Here we turn to 13 crystals of space group Cmmm. Their longitudinal speed of sound, Poisson's ratio and transverse speed of sound, as listed in the table, come from calculations with PET-MAD-S 1.6 performed in UPET. Only the mean atomic mass is independent of the calculations. It is obtained from the formula of each crystal.

```
crystal    mean atomic mass (u)  longitudinal speed of sound (km/s)  Poisson's ratio  transverse speed of sound (km/s)
Ag9AuBi2                  132.1                                 3.1            0.406                               1.3
Cd2SnF6                    50.8                                 4.7            0.370                               2.1
Nb3Cu                      85.6                                 4.9            0.363                               2.3
Sc2BiF9                    39.2                                 6.0            0.327                               3.0
RbKSr2Cl6                  51.3                                 3.8            0.307                               2.0
Ti2TaNbN4                  53.2                                 7.0            0.305                               3.7
Al7Ir                      47.6                                 5.9            0.304                               3.1
Ti2NbVN4                   37.0                                 8.3            0.298                               4.5
TiSO4                      24.0                                 8.4            0.293                               4.6
TaW3                      183.1                                 4.3            0.291                               2.3
TiAl5Ru6                   65.8                                 6.4            0.277                               3.6
W3S7O2                     67.3                                 6.2            0.258                               3.6
YSc4GaN6                   35.2                                 8.6            0.198                               5.3
```

The transverse speed of sound ranges from 1.3 km/s for Ag9AuBi2 to 5.3 km/s for YSc4GaN6. The table shows a general tendency for the longitudinal speed of sound to rise with the transverse speed of sound, even if individual crystals depart from it.

The tendency is not without exceptions. Thus Al7Ir has a higher transverse speed of sound than Sc2BiF9 (3.1 km/s against 3.0 km/s), yet its longitudinal speed of sound is lower: 5.9 km/s compared with 6.0 km/s. A mean transverse speed of sound of 4.5 km/s holds for the 3 crystals that contain nitrogen, and one of 2.8 km/s for all other entries.